## Summary: lattice parameter c and mean nearest-neighbour distance of crystals of space group Pmn2_1 that contain nitrogen

Using MACE with MACE-MPA-0, I calculated the lattice parameter c and mean nearest-neighbour distance of 9 crystals of space group Pmn2_1 that contain nitrogen, and these are the values.

```
crystal   c (Å)  mean nearest-neighbour distance (Å)
InAlN2   5.3333                                1.959
Zn3WN4   5.4221                                1.947
GaInN2   5.4683                                2.011
GaBAsN   5.5516                                1.826
AlGaPN   5.7416                                2.045
GaBSbN   5.7720                                1.837
Ga2PN    5.8054                                2.094
In2AsN   6.3390                                2.313
SiCN2    6.4317                                1.543
```

Knowing the lattice parameter c of a crystal here says little about its mean nearest-neighbour distance. SiCN2 has the largest lattice parameter c in the table (6.4317 Å), and InAlN2 has the smallest lattice parameter c (5.3333 Å).